Table of mean nearest-neighbour distance and effective electron mass for sheets that contain tin

This table holds the mean nearest-neighbour distance and effective electron mass of 8 sheets that contain tin. The numbers come from PBEsol calculations run in SIESTA 5.4.2.

```
crystal    mean nearest-neighbour distance (Å)  electron mass (mₑ)
Sn3Se5S                                 2.6783                0.32
YSnSbTe4                                3.0483                0.22
ZrSnS4                                  2.5601                0.68
SnPbI6                                  2.9408                1.04
LaSnSbTe4                               3.0965                0.26
Hf2SnS6                                 2.5153                0.44
SnBiSbTe4                               3.0814                0.10
ScSnSbTe4                               2.9931                0.20
```

Hf2SnS6 has the smallest mean nearest-neighbour distance of all entries. LaSnSbTe4 has the largest mean nearest-neighbour distance. Compare the mean nearest-neighbour distance and effective electron mass columns. Mostly, where the mean nearest-neighbour distance is larger, the effective electron mass is smaller. Take SnPbI6 and Hf2SnS6. The mean nearest-neighbour distance of SnPbI6 is larger (2.9408 Å vs. 2.5153 Å), but its effective electron mass is larger (1.04 mₑ vs. 0.44 mₑ). This goes against the trend.